Crystals of space group P3m1 that contain tellurium and their effective hole mass, lattice parameter a, formation energy and minimum optical phonon frequency

The table lists 15 crystals of space group P3m1 that contain tellurium together with their effective hole mass, lattice parameter a, formation energy and minimum optical phonon frequency, as calculated with PBE in the unnamed plane-wave code.

<table>
<tr><th>crystal</th><th>hole mass (mₑ)</th><th>a (Å)</th><th>formation energy (eV/atom)</th><th>min. optical phonon at Γ (cm⁻¹)</th></tr>
<tr><td>GeSn2Te2Se</td><td>0.1</td><td>4.3381</td><td>-0.256</td><td>47</td></tr>
<tr><td>Zn3Te2Se</td><td>0.2</td><td>4.2717</td><td>-0.523</td><td>39</td></tr>
<tr><td>ZnCdTe2</td><td>0.2</td><td>4.5097</td><td>-0.438</td><td>21</td></tr>
<tr><td>MgZnCdTe3</td><td>0.2</td><td>4.5433</td><td>-0.586</td><td>29</td></tr>
<tr><td>Zn6TeSe4S</td><td>0.3</td><td>4.0693</td><td>-0.657</td><td>30</td></tr>
<tr><td>ZnBeTeSe</td><td>0.3</td><td>4.0194</td><td>-0.548</td><td>60</td></tr>
<tr><td>Pb6TeSe5</td><td>0.3</td><td>5.3044</td><td>-0.467</td><td>19</td></tr>
<tr><td>ZnPbTeSe</td><td>0.4</td><td>4.1893</td><td>-0.386</td><td>22</td></tr>
<tr><td>Mg2Cd2TeSe3</td><td>0.4</td><td>4.4052</td><td>-0.848</td><td>29</td></tr>
<tr><td>Mg2Cd4TeS5</td><td>0.4</td><td>4.2254</td><td>-0.814</td><td>26</td></tr>
<tr><td>Mg2Zn2TeSe3</td><td>0.4</td><td>4.2187</td><td>-0.849</td><td>34</td></tr>
<tr><td>Mg3Te2Se</td><td>0.5</td><td>4.4782</td><td>-0.985</td><td>35</td></tr>
<tr><td>Mg3TeS2</td><td>0.5</td><td>4.2048</td><td>-1.191</td><td>47</td></tr>
<tr><td>Mg6TeSe4S</td><td>0.5</td><td>4.2800</td><td>-1.207</td><td>29</td></tr>
<tr><td>Mg6TeSe5</td><td>0.5</td><td>4.3147</td><td>-1.185</td><td>28</td></tr>
</table>

Where the formation energy is higher, the effective hole mass is usually smaller. ZnPbTeSe and MgZnCdTe3 go against this. The formation energy of ZnPbTeSe is higher (-0.386 eV/atom versus -0.586 eV/atom), but its effective hole mass, 0.4 mₑ, is larger than the 0.2 mₑ of MgZnCdTe3.